# Results for films that contain gallium: ionisation energy, electron affinity and minimum direct gap

Below are the calculated ionisation energy, electron affinity and minimum direct gap of 7 films that contain gallium. The calculations used r2SCAN+rVV10 as implemented in the unnamed code. The calculations start from structures that had previously been relaxed with r2SCAN.

| crystal | crystal structure | film | ionisation energy (eV) | electron affinity (eV) | minimum direct gap (eV) |
|---|---|---|---|---|---|
| Al2GaIn2As5(11-20) | R3m | 4.1 Å | 5.625 | 3.60 | 2.180 |
| AlGaO3(010) | Cc | 11.2 Å | 7.400 | 3.76 | 3.688 |
| Ga2In3As5(11-20) | R3m | 8.4 Å | 5.202 | 3.91 | 1.287 |
| AlGa2InSb4(11-20) | R3m | 8.8 Å | 4.881 | 3.93 | 1.254 |
| Al2Ga2AsP3(010) | Cm | 9.8 Å | 5.681 | 4.44 | 1.542 |
| GaIn3P4(010) | Cm | 6.1 Å | 5.481 | 4.63 | 1.059 |
| GaInAg2Se4(100) | I-4 | 15.0 Å | 5.902 | 5.25 | 0.796 |

Crystals with a larger minimum direct gap tend to have a smaller electron affinity, though not in every case. The comparison of AlGaO3(010) with Al2GaIn2As5(11-20) runs against the tendency: the minimum direct gap of AlGaO3(010) is larger (3.688 eV against 2.180 eV), whereas its electron affinity is larger (3.76 eV against 3.60 eV). Separating the table into crystals that contain aluminium and those that do not gives mean electron affinities of 3.93 eV for the 4 in the first group and 4.60 eV for the rest. Of all the entries, GaInAg2Se4(100) reaches the largest electron affinity and Al2GaIn2As5(11-20) the smallest, with 5.25 eV and 3.60 eV respectively.